For 14 crystals of space group R-3m that contain oxygen, the density, lattice parameter c and band gap were calculated with vdW-DF-C09 using SIESTA. The results are collected in the following table.

| crystal | density (g/cm³) | c (Å) | band gap (eV) |
|---|---|---|---|
| GaAgO2 | 7.68 | 17.64 | 0.00 |
| CoPtO2 | 11.66 | 17.84 | 0.00 |
| LiCoO2 | 5.09 | 13.85 | 0.88 |
| HgPbO2 | 9.09 | 19.83 | 0.98 |
| LiRhO2 | 6.27 | 13.96 | 1.36 |
| MgHgO2 | 7.94 | 18.16 | 1.69 |
| Mg3ZnGe2O8 | 4.72 | 14.35 | 2.13 |
| SrHgO2 | 6.83 | 19.14 | 2.14 |
| BaHgO2 | 6.75 | 19.50 | 2.17 |
| NaGaO2 | 4.95 | 16.02 | 3.07 |
| KGaO2 | 4.80 | 17.87 | 3.18 |
| KScO2 | 3.58 | 18.16 | 3.63 |
| NaScO2 | 3.57 | 16.22 | 4.04 |
| LiAlO2 | 3.33 | 14.30 | 6.15 |

In general, the density is lower where the band gap is larger. The trend does not hold for all pairs. The band gap of MgHgO2 is larger than that of LiCoO2 (1.69 eV against 0.88 eV), but its density is higher (7.94 g/cm³ against 5.09 g/cm³).